### Volume per atom and density of crystals of space group Cm

This table presents the volume per atom and density of 8 crystals of space group Cm. The values were computed with optB88-vdW using VASP. The mean atomic mass is not a result of the calculations but follows directly from the chemical formula.

```
crystal    mean atomic mass (u)  volume per atom (Å³)  density (g/cm³)
InBN2                        38                 10.36              6.2
AlGaW2S8                     60                 18.97              5.3
Ge7Sn3C2                     74                 21.99              5.6
Si2Ge7Sn3                    77                 26.36              4.8
TaVH                         78                 11.36             11.4
GaTe                         99                 31.30              5.2
Ge7Sn3Pb2                   107                 30.23              5.9
Hf3W4Si5                    118                 16.83             11.6
```

As a rule, those crystals whose volume per atom is larger have a density that is lower. Not every pair follows the trend. Ge7Sn3Pb2, whose volume per atom is larger than that of AlGaW2S8 (30.23 Å³ versus 18.97 Å³), has a density of 5.9 g/cm³, which is higher than the 5.3 g/cm³ found for AlGaW2S8. The difference in density between Ge7Sn3Pb2 and AlGaW2S8 is explained by atomic mass alone. The atoms of Ge7Sn3Pb2 are heavier on average, at 107 u against 60 u, which more than offsets their larger volume per atom. Similarly, whereas Hf3W4Si5 has a larger volume per atom than InBN2 (16.83 Å³ and 10.36 Å³ respectively), the density of Hf3W4Si5 is higher than that of InBN2, with values of 11.6 g/cm³ and 6.2 g/cm³. Although Hf3W4Si5 has the larger volume per atom, it is the denser of the two because its atoms are heavier on average, with a mean atomic mass of 118 u against 38 u for InBN2. At the upper end of the range of volumes per atom stands GaTe with 31.30 Å³, and at the lower end InBN2 with 10.36 Å³. For the 3 crystals that contain germanium, the volume per atom averages 26.19 Å³. The other crystals have a mean value of 17.76 Å³.